For 6 crystals of space group Pmma that contain oxygen I have put together the lattice parameter a, maximum zone-centre phonon frequency without LO shift and shear modulus below. None of these numbers are measured. They come from PBE calculations run in the unnamed code.

| crystal | a (Å) | max. phonon at Γ, no LO shift (cm⁻¹) | shear modulus (GPa) |
|---|---|---|---|
| NbVO4 | 6.15 | 756.47 | 26.67 |
| InAg3O2 | 7.78 | 506.89 | 3.76 |
| InAu3O2 | 7.67 | 519.70 | 4.76 |
| ZnCdGeO4 | 6.13 | 727.36 | 54.76 |
| InCu3O2 | 7.04 | 582.12 | 9.35 |
| ZnCdSnO4 | 6.26 | 647.06 | 47.95 |

ZnCdGeO4 has the highest shear modulus in the table, at 54.76 GPa. The lowest shear modulus belongs to InAg3O2, at 3.76 GPa. The lattice parameter a and the shear modulus mostly move in opposite directions here, with a larger lattice parameter a usually meaning a lower shear modulus. The tendency does not hold for ZnCdSnO4 and NbVO4. Although ZnCdSnO4 has a larger lattice parameter a (6.26 Å against 6.15 Å), its shear modulus (47.95 GPa) is higher than that of NbVO4 (26.67 GPa). Look at InCu3O2 9.35 GPa, InAg3O2 3.76 GPa, InAu3O2 4.76 GPa, where just one element goes down the periodic table within its group. The shear modulus does not move in one direction along the series. The 3 crystals that contain indium have a mean shear modulus of 5.96 GPa, the others one of 43.13 GPa. Although NbVO4 and ZnCdGeO4 hardly differ in lattice parameter a (6.15 Å, 6.13 Å), they differ clearly in shear modulus (26.67 GPa, 54.76 GPa).